# Densities computed for crystals of space group I4_1md

We calculated the densities of 9 crystals of space group I4_1md with revTPSS, using VASP. The results are listed below. The column for mean atomic mass comes from the formula, not from the calculations.

| crystal | mean atomic mass (u) | density (g/cm³) |
|---|---|---|
| LaIrGe | 134.6 | 10.039 |
| WAs | 129.4 | 13.391 |
| LaAlPb | 124.4 | 7.487 |
| NbAs | 83.9 | 8.069 |
| LaAlGe | 79.5 | 5.734 |
| Y2TeS2 | 73.9 | 3.284 |
| Ga2TeS2 | 66.2 | 4.281 |
| LaAlSi | 64.7 | 4.798 |
| ZrTiO4 | 33.8 | 4.769 |

Of all entries, WAs has the highest density (13.391 g/cm³) and Y2TeS2 the lowest density (3.284 g/cm³). The mean atomic mass and the density tend to rise together: a higher mean atomic mass usually comes with a higher density. Y2TeS2 and LaAlSi run counter to this tendency. The mean atomic mass of Y2TeS2 (73.9 u) exceeds that of LaAlSi (64.7 u), whereas the density of Y2TeS2 (3.284 g/cm³) is lower than that of LaAlSi (4.798 g/cm³). Density is mean atomic mass over volume per atom. The atoms of Y2TeS2 are heavier than those of LaAlSi, but the volume per atom of 37.4 Å³ against 22.4 Å³ is larger by more, so Y2TeS2 is less dense.